The table lists the mean nearest-neighbour distance and surface energy of 7 films that contain niobium, calculated with SevenNet-0+D3(BJ) in SevenNet.

\begin{tabular}{lrrrr}
\hline
crystal & crystal structure & film & mean nearest-neighbour distance (Å) & surface energy (J/m²) \\
\hline
NbPO5(100) & P4/nmm & 6.5 Å & 1.6208 & 1.1 \\
ScNbO4(001) & P2/c & 10.1 Å & 1.9400 & 1.4 \\
YNbO4(100) & P2\_1 & 10.2 Å & 2.0221 & 1.2 \\
LiNbO3(10-11) & R-3 & 17.3 Å & 1.9200 & 1.0 \\
NbNO(010) & P2\_1/c & 7.5 Å & 1.9702 & 2.5 \\
Nb2O5(010) & Pmmn & 6.4 Å & 1.8886 & 0.8 \\
Ba2YNbO6(110) & Fm-3m & 11.9 Å & 2.1770 & 1.4 \\
\hline
\end{tabular}

- The largest and smallest values of the mean nearest-neighbour distance are those of Ba2YNbO6(110) (2.1770 Å) and NbPO5(100) (1.6208 Å).
- A larger mean nearest-neighbour distance tends to accompany a higher surface energy, though not in every case.
- Contrary to this tendency, the surface energy of YNbO4(100) (1.2 J/m²) is lower than that of ScNbO4(001) (1.4 J/m²), even though the mean nearest-neighbour distance of YNbO4(100) (2.0221 Å) is larger than that of ScNbO4(001) (1.9400 Å).